Density of states near the Fermi level, work function and net spin moment per atom for a set of films that contain manganese

For 8 films that contain manganese, the density of states near the Fermi level, work function and net spin moment per atom were computed with LDA, using CP2K 2026.2. The results are given in the table. We took the structures as relaxed with PBE and did not relax them again.

```
crystal       crystal structure   film  DOS within 0.2 eV of the Fermi level (states/eV per atom)  work function (eV)  net moment per atom (μB)
CaMnSi(100)              P4/nmm  3.9 Å                                                        0.9                 2.5                     1.124
MnNi3(111)           Cu3Au type  6.2 Å                                                        1.2                 4.9                     1.411
MnNiP(010)                 Pnma  6.9 Å                                                        0.8                 4.6                     1.108
MnP(001)                   Pnma  8.8 Å                                                        0.7                 5.0                     0.932
MnFeB8(110)                P2/m  5.0 Å                                                        0.2                 5.4                     0.051
Mn3Sn(0001)            P6_3/mmc  6.5 Å                                                        1.0                 4.2                     2.589
CaMnBi2(100)             P4/nmm  4.6 Å                                                        0.7                 4.2                     1.045
Mn2FeSn(100)               Ama2  8.6 Å                                                        1.0                 4.4                     2.255
```

Crystals with a higher density of states near the Fermi level mostly have a larger net spin moment per atom as well, though this is a tendency and not a strict rule. Compare MnNi3(111) with Mn3Sn(0001). Although MnNi3(111) has the higher density of states near the Fermi level (1.2 states/eV per atom versus 1.0 states/eV per atom), its net spin moment per atom of 1.411 μB is smaller than the 2.589 μB of Mn3Sn(0001).